**Computed densities of states near the Fermi level of crystals of space group Pmc2_1**

Using VASP 6.6.1 with PBEsol, the densities of states near the Fermi level were calculated for 11 crystals of space group Pmc2_1, and the table below presents them side by side. The structures used here were not relaxed with the same method but had been relaxed beforehand with PBE. The mean atomic mass given in the table is not a result of the calculations but follows directly from the chemical formula.

```
crystal   DOS within 0.2 eV of the Fermi level (states/eV per atom)  mean atomic mass (u)
NiPdSi2                                                        0.26                    55
Pt2SiGe                                                        0.25                   123
VWSi2                                                          0.62                    73
CoNiGe2                                                        0.38                    66
CoNiSiGe                                                       0.35                    55
NiPtSi2                                                        0.25                    77
LuNbSi2                                                        0.26                    81
ZrTiSi2                                                        0.31                    49
Pd2SiGe                                                        0.25                    78
Ti2GaSi                                                        0.69                    48
YNbSi2                                                         0.29                    59
```

If we order the crystals by density of states near the Fermi level, we see that those with a higher density of states near the Fermi level mostly have a lower mean atomic mass, though not in every case. VWSi2 and NiPdSi2 run against this tendency. VWSi2 has the higher density of states near the Fermi level (0.62 states/eV per atom against 0.26 states/eV per atom), while its mean atomic mass of 73 u is higher than the 55 u of NiPdSi2. Another case runs against the tendency too. The density of states near the Fermi level of CoNiGe2 is higher than that of ZrTiSi2, 0.38 states/eV per atom as against 0.31 states/eV per atom, but CoNiGe2 shows a higher mean atomic mass, 66 u as opposed to 49 u.